Here we give calculated defect formation energy and maximum shift of a host atom for 14 point defects in crystals that contain tantalum. All values come from MACE-MPA-0 runs in MACE.

| crystal | crystal structure | defect | defect formation energy (eV) | max. shift of a host atom (Å) |
|---|---|---|---|---|
| Ta4NbN5 | P-6m2 | Nb-on-Ta antisite (site 2 of 2), cell of 40 atoms | 0.024 | 0.02 |
| ZrTaB4 | P6/mmm | Ta vacancy, cell of 23 atoms | 3.433 | 0.02 |
| Ti2TaNbC4 | R3m | Nb-on-Ti antisite (site 2 of 2), cell of 32 atoms | 0.658 | 0.03 |
| Ti3Ta3Al2C4 | P-3m1 | C vacancy (site 1 of 2), cell of 47 atoms | 2.281 | 0.04 |
| TaCo3 | Cu3Au type | Ta vacancy, cell of 31 atoms | 3.102 | 0.06 |
| TaB2 | P6/mmm | H interstitial, cell of 25 atoms | 1.433 | 0.09 |
| TaNb7As2P6 | Cm | Nb vacancy (site 2 of 7), cell of 31 atoms | 2.691 | 0.11 |
| TiTaAl6 | P4/mmm | Ta vacancy, cell of 31 atoms | 1.818 | 0.14 |
| TaAlCu | Amm2 | Al vacancy (next to 2 Al, 4 Cu and 6 Ta), cell of 35 atoms | 2.619 | 0.17 |
| TaInO4 | P2/c | Ta vacancy, cell of 23 atoms | 17.414 | 0.34 |
| ScTaInC | P-6m2 | O interstitial, cell of 33 atoms | -4.128 | 0.38 |
| TaHgO3 | cubic perovskite | Ta vacancy, cell of 39 atoms | 8.263 | 0.50 |
| ZrTa4C5 | I4/m | O interstitial, cell of 31 atoms | 1.920 | 0.51 |
| Ba2TaBiO6 | Pmm2 | H interstitial, cell of 31 atoms | 1.183 | 0.89 |

Within this set, defect formation energy and maximum shift of a host atom appear unrelated.

Energies of the defects, all neutral, refer to exchange of atoms with the pure elements.